Selected crystals with the rock-salt structure and their calculated minimum direct gap, bulk modulus and shear modulus

This table gives calculated values of the minimum direct gap, bulk modulus and shear modulus for 6 crystals with the rock-salt structure. The calculations used rev-vdW-DF2 and were carried out in VASP 6.6.1.

\begin{tabular}{lrrr}
\hline
crystal & minimum direct gap (eV) & bulk modulus (GPa) & shear modulus (GPa) \\
\hline
BN & 5.8 & 383.29 & 319 \\
ZnO & 2.1 & 174.46 & 67 \\
MgS & 3.8 & 77.44 & 56 \\
PbS & 0.4 & 56.72 & 32 \\
PbTe & 0.8 & 41.59 & 25 \\
TlI & 2.0 & 16.74 & 7 \\
\hline
\end{tabular}

The largest minimum direct gap in the table belongs to BN, with 5.8 eV. The smallest minimum direct gap is that of PbS, with 0.4 eV. The table shows a tendency for the bulk modulus to increase along with the minimum direct gap, such that crystals with a larger minimum direct gap mostly have a higher bulk modulus. One deviation concerns TlI and PbS. The minimum direct gap is larger for TlI, at 2.0 eV against 0.4 eV, but the bulk modulus of TlI, 16.74 GPa, is lower than that of PbS, 56.72 GPa.